# Table of point defects in crystals that contain hafnium with their maximum gap near the Fermi level and distance to the site's neighbours

The table below lists the maximum gap near the Fermi level and distance to the site's neighbours of 7 point defects in crystals that contain hafnium, all calculated with PBE in GPAW.

```
crystal	crystal structure	defect	max. gap near the Fermi level (eV)	mean distance to neighbours (Å)
Hf2SiGeO8	I-4	Zr-doped, cell of 24 atoms	4.20	2.223
HfO2	P4_2/nmc	12.5% F, −3% biaxial strain in the (001) plane	3.35	2.292
HfSiO4	F-43m	Ag-doped, cell of 24 atoms	2.31	1.960
HfSnO4	Cmmm	W-doped, +1.6% biaxial strain in the (100) plane, cell of 24 atoms	1.69	2.002
ZrHfS4	–	25% Ta, sheet	0.91	2.481
HfSn3S8	R-3m	6.25% Cl	0.75	2.803
Hf2SnSe3S3	–	Te-doped, sheet, cell of 27 atoms	0.29	2.919
```

At the top end for maximum gap near the Fermi level is Zr-doped Hf2SiGeO8 with 4.20 eV. At the bottom is Te-doped Hf2SnSe3S3 with 0.29 eV. The distance to the site's neighbours and the maximum gap near the Fermi level tend to move in opposite directions here. Where the distance to the site's neighbours is larger, the maximum gap near the Fermi level is usually smaller. Zr-doped Hf2SiGeO8 and Ag-doped HfSiO4 go against it. The distance to the site's neighbours of Zr-doped Hf2SiGeO8 is larger than that of Ag-doped HfSiO4 (2.223 Å and 1.960 Å), but the maximum gap near the Fermi level of Zr-doped Hf2SiGeO8 is larger: 4.20 eV compared with 2.31 eV. HfO2 with 12.5% F and W-doped HfSnO4 are another exception: HfO2 with 12.5% F has the larger distance to the site's neighbours (2.292 Å against 2.002 Å), but its maximum gap near the Fermi level is larger (3.35 eV against 1.69 eV). The 3 crystals that contain sulfur have a mean maximum gap near the Fermi level of 0.65 eV. The rest come to 2.89 eV.